**Results for crystals that contain germanium: extinction coefficient at 589 nm, reflectance at 589 nm and effective electron mass**

The following table holds 6 crystals that contain germanium together with their extinction coefficient at 589 nm, reflectance at 589 nm and effective electron mass, all calculated by me with r2SCAN+rVV10 in VASP.

| crystal | extinction coefficient at 589 nm | reflectance at 589 nm (%) | electron mass (mₑ) |
|---|---|---|---|
| Ge3SnO6 (R3) | 0.000 | 14 | 1.34 |
| PdGeO3 (C2/m) | 0.153 | 17 | 1.31 |
| Ge2O3 (R-3) | 0.000 | 13 | 1.15 |
| GeH4 (P2_12_12_1) | 0.000 | 7 | 0.49 |
| Lu2Ge2O5 (P-3m1) | 0.364 | 22 | 0.38 |
| In2Ge2O5 (P-3m1) | 0.611 | 26 | 0.20 |

In most cases, the crystal with the higher extinction coefficient at 589 nm has the smaller effective electron mass. One counterexample is PdGeO3 compared with GeH4. Its extinction coefficient at 589 nm is higher (0.153 versus 0.000), while its effective electron mass is larger (1.31 mₑ versus 0.49 mₑ). In this table Ge3SnO6 has the largest effective electron mass, 1.34 mₑ, and In2Ge2O5 the smallest, 0.20 mₑ.